This memo covers 15 crystals of three elements. Their mean nearest-neighbour distance and density of states near the Fermi level come from PBEsol calculations run in VASP and are given in the table that follows. Note for newcomers: the mean atomic mass column comes from the chemical formula, not from the calculations.

```
crystal            mean nearest-neighbour distance (Å)  DOS within 0.2 eV of the Fermi level (states/eV per atom)  mean atomic mass (u)
CuBiTe2 (R3m)                                    2.683                                                       0.39                131.93
Zn3Pt3Sn2 (Pm)                                   2.625                                                       0.32                127.35
CuAgPt (P3m1)                                    2.638                                                       0.36                122.17
MgSnSb2 (R3m)                                    2.780                                                       0.17                 96.63
LaCoGe2 (Cmcm)                                   2.526                                                       0.59                 85.78
LiZn2Pt (Heusler)                                2.604                                                       0.30                 83.20
Hf3CrN4 (Pm-3m)                                  2.215                                                       0.33                 80.44
NiRuGe (P6_3/mmc)                                2.451                                                       0.83                 77.46
Si5Sn2Pb (P-42m)                                 2.478                                                       0.02                 73.13
Al3Cu2Ir (P4/mmm)                                2.566                                                       0.35                 66.71
CoNi3Ge4 (Pm)                                    2.316                                                       0.33                 65.69
ScVCu2 (P4/mmm)                                  2.611                                                       1.00                 55.75
Co2GeP (P-6m2)                                   2.296                                                       0.57                 55.37
NiCuCl4 (Cmmm)                                   2.303                                                       0.60                 44.01
RbAl3C5 (Amm2)                                   1.786                                                       0.25                 25.16
```

The mean nearest-neighbour distance spans a range from 1.786 Å for RbAl3C5 up to 2.780 Å for MgSnSb2. In most rows, a larger mean nearest-neighbour distance is paired with a higher mean atomic mass. Treat this as a tendency, not a rule. ScVCu2 and Hf3CrN4 go against this tendency. The mean nearest-neighbour distance of ScVCu2 (2.611 Å) is larger than that of Hf3CrN4 (2.215 Å), yet its mean atomic mass (55.75 u) is lower than the mean atomic mass of Hf3CrN4 (80.44 u). Zn3Pt3Sn2 and LiZn2Pt have nearly the same mean nearest-neighbour distance (2.625 Å and 2.604 Å), but clearly different mean atomic mass: 127.35 u against 83.20 u.